Computed values for point defects in crystals that contain carbon: outward shift of the neighbours and gap between filled and empty levels

The table below lists the outward shift of the neighbours and gap between filled and empty levels of 6 point defects in crystals that contain carbon, all calculated with PBEsol in the unnamed code.

```
crystal  crystal structure                                                                                defect  mean outward shift of neighbours (Å)  gap between filled and empty levels (eV)
HfSi7C8                 Pm                                      Si-on-C antisite (site 2 of 8), cell of 32 atoms                                 0.242                                     0.436
SiC                 P6_3mc                                            Si vacancy (site 3 of 3), cell of 47 atoms                                 0.255                                     0.427
CaC2                I4/mmm                                                          Ca vacancy, cell of 47 atoms                                 0.045                                     0.017
GeC                   P3m1                                             C vacancy (site 3 of 5), cell of 29 atoms                                -0.073                                     0.000
SnC                 P6_3mc                                             C vacancy (site 2 of 2), cell of 31 atoms                                -0.064                                     0.000
Si3SnC4               P3m1  Si vacancy (site 2 of 3), −1.5% biaxial strain in the (0001) plane, cell of 31 atoms                                 0.186                                     0.000
```

The 3 crystals that contain silicon have a mean gap between filled and empty levels of 0.288 eV, compared with 0.006 eV for the others. Crystals with a larger outward shift of the neighbours tend to have a larger gap between filled and empty levels as well, although the relation is not strict. A case that does not fit is that of the Si vacancy in SiC and the Si-on-C antisite in HfSi7C8. The outward shift of the neighbours is 0.255 Å for the Si vacancy in SiC and 0.242 Å for the Si-on-C antisite in HfSi7C8, and the gap between filled and empty levels is 0.427 eV and 0.436 eV, so the crystal with the larger outward shift of the neighbours here has the smaller gap between filled and empty levels.